Films that contain tin: surface energy and mean nearest-neighbour distance

The table covers 14 films that contain tin. For each one it lists the surface energy and mean nearest-neighbour distance, as calculated in UPET 0.3.1 with PET-OMAD-S.

| crystal | crystal structure | film | surface energy (J/m²) | mean nearest-neighbour distance (Å) |
|---|---|---|---|---|
| CdSnTe2(11-20) | R-3m | 6.7 Å | 0.45 | 2.9072 |
| GeSnO4(100) | Cmmm | 9.8 Å | 1.21 | 1.9090 |
| Sn2TeSe(11-20) | R-3m | 4.3 Å | 0.25 | 2.7982 |
| Cu2AgAuSn2(100) | I4mm | 4.1 Å | 0.88 | 2.5655 |
| SnPbSe2(11-20) | R-3m | 6.4 Å | 0.58 | 2.8911 |
| SnSiO4(100) | P-42_1m | 8.9 Å | 1.07 | 1.7981 |
| SnPb4Te4Se(11-20) | R3m | 4.6 Å | 0.24 | 2.9397 |
| CuAu5Sn6(10-10) | P-3m1 | 3.7 Å | 0.58 | 2.7093 |
| SrScSi2Sn2(010) | Amm2 | 8.5 Å | 0.62 | 2.8296 |
| Mg3Sn(111) | Cu3Au type | 7.7 Å | 0.57 | 3.1065 |
| Ag3Sn(100) | Pmmn | 9.6 Å | 0.77 | 2.9077 |
| TiRu2Sn(110) | Heusler | 6.6 Å | 2.19 | 2.6033 |
| PdSn4(001) | Ccce | 6.4 Å | 0.74 | 2.6346 |
| Ti3Sn(001) | Cmcm | 4.7 Å | 1.56 | 2.7217 |

If we sort the table by mean nearest-neighbour distance, Mg3Sn(111) comes out on top with 3.1065 Å and SnSiO4(100) at the bottom with 1.7981 Å. In most cases, going to a crystal with a larger mean nearest-neighbour distance brings a lower surface energy. A counterexample is Ag3Sn(100), which has a larger mean nearest-neighbour distance than Sn2TeSe(11-20) (2.9077 Å against 2.7982 Å) and still a surface energy that is higher (0.77 J/m² against 0.25 J/m²).